Nitrogen-doped crystals that contain carbon: substitution energy and distance to the site's neighbours

The table lists the substitution energy and distance to the site's neighbours of 8 nitrogen-doped crystals that contain carbon, which we calculate with SevenNet-0 in SevenNet 0.13.0.

```
crystal,crystal structure,defect,substitution energy (eV),mean distance to neighbours (Å)
Zr2CS,P6_3/mmc,"N-doped, cell of 32 atoms",-1.12,2.3276
SiC,R3m,"N-doped, cell of 40 atoms",-1.50,1.9080
Si5SnC6,P3m1,"N-doped, cell of 48 atoms",-2.66,2.0473
Al4C3,R-3m,"N-doped, +1.5% biaxial strain in the (0001) plane, cell of 28 atoms",-3.16,2.0259
Si4GeC3,Pmm2,"N-doped, cell of 32 atoms",-1.01,1.9989
Zr5Al2C3,R-3m,"N-doped, cell of 30 atoms",-1.83,2.2963
SnGeSiC,R3m,"N-doped, cell of 28 atoms",-1.40,1.7565
TiSiC2,P3m1,"N-doped, cell of 48 atoms",-3.34,1.9873
```

Across the table, the distance to the site's neighbours gives no clear guide to the substitution energy. Averaged over the 5 crystals that contain silicon, the distance to the site's neighbours comes to 1.9396 Å, against 2.2166 Å for the rest.

Each defect is neutral, and its energy counts atoms exchanged with the pure elements.